## Crystals of space group R3m that contain arsenic, calculated maximum zone-centre phonon frequency without LO shift, density and minimum optical phonon frequency

For 11 crystals of space group R3m that contain arsenic, maximum zone-centre phonon frequency without LO shift, density and minimum optical phonon frequency were calculated with PBEsol using VASP. The results are tabulated below.

```
crystal      max. phonon at Γ, no LO shift (cm⁻¹)  density (g/cm³)  min. optical phonon at Γ (cm⁻¹)
AlIn4As5                                    349.8             5.27                            31.39
Ga4InAs2P3                                  372.7             4.77                            42.85
Al3GaSb2As2                                 356.5             4.34                            42.35
AlGa4Sb2As3                                 359.9             5.11                            35.27
In5AsP4                                     326.1             4.94                            34.42
GaInSbAs                                    240.1             5.57                            41.75
Ga4AsP3                                     373.9             4.48                            59.33
GaIn3As3P                                   311.0             5.31                            37.28
AgAsO3                                      846.7             5.61                          -138.19
K3Li3AsP                                    538.7             1.89                            62.29
Al3GaSbAs3                                  371.3             4.24                            43.29
```

Of the crystals listed, AgAsO3 has the highest density (5.61 g/cm³) and K3Li3AsP the lowest density (1.89 g/cm³). The density and the minimum optical phonon frequency largely run against each other: a higher density usually comes with a lower minimum optical phonon frequency. Against this tendency, GaInSbAs has a higher density than In5AsP4 (5.57 g/cm³ against 4.94 g/cm³) and still a higher minimum optical phonon frequency (41.75 cm⁻¹ against 34.42 cm⁻¹). The mean density is 5.17 g/cm³ for the 5 crystals that contain indium and 4.28 g/cm³ for the remainder. GaInSbAs and AgAsO3 have nearly the same density (5.57 g/cm³ and 5.61 g/cm³) but clearly different minimum optical phonon frequency (41.75 cm⁻¹ and -138.19 cm⁻¹).

Frequencies listed as negative are imaginary, which shows that the structure is not stable in this form.